# Calculated layer spacing and mean nearest-neighbour distance of sheets that contain selenium

Below are the layer spacing and mean nearest-neighbour distance of 17 sheets that contain selenium, obtained from rVV10 calculations in VASP.

| crystal | form | layer spacing (Å) | mean nearest-neighbour distance (Å) |
|---|---|---|---|
| GeSb2Te3Se | 2 layers | 13.92 | 2.9777 |
| AsSe2 | 2 layers | 5.16 | 2.4359 |
| SbSe2 | 2 layers | 5.08 | 2.5723 |
| GaInSe2 | 3 layers | 4.89 | 2.5729 |
| GeSnSe2 | 3 layers | 5.76 | 2.6768 |
| MoSe2 | 4 layers | 6.57 | 2.5738 |
| WTeSe | 3 layers | 6.90 | 2.6516 |
| InSbSe3 | 2 layers | 9.42 | 2.8251 |
| SnBiSbSe4 | 2 layers | 13.21 | 2.9473 |
| PtSe2 | 3 layers | 5.28 | 2.5697 |
| MoSeS | 3 layers | 6.41 | 2.4852 |
| WMoSe4 | 2 layers | 6.61 | 2.5744 |
| TiSnSe4 | 4 layers | 6.07 | 2.6339 |
| MoTeSe | 4 layers | 6.85 | 2.6468 |
| TiSeS | 3 layers | 5.96 | 2.4862 |
| HfSe2 | 4 layers | 6.36 | 2.7076 |
| Hf2SeS3 | 2 layers | 5.99 | 2.5858 |

At the top of the mean nearest-neighbour distance scale stands GeSb2Te3Se with 2.9777 Å, at the bottom AsSe2 with 2.4359 Å. Crystals with a larger mean nearest-neighbour distance tend to have a larger layer spacing as well. The trend does not hold for GeSnSe2 relative to MoSe2. The mean nearest-neighbour distance is larger for GeSnSe2 (2.6768 Å) than for MoSe2 (2.5738 Å), while the layer spacing is smaller for GeSnSe2 (5.76 Å) than for MoSe2 (6.57 Å). A further exception is GaInSe2, which has a larger mean nearest-neighbour distance than MoSeS (2.5729 Å against 2.4852 Å) but a smaller layer spacing (4.89 Å against 6.41 Å).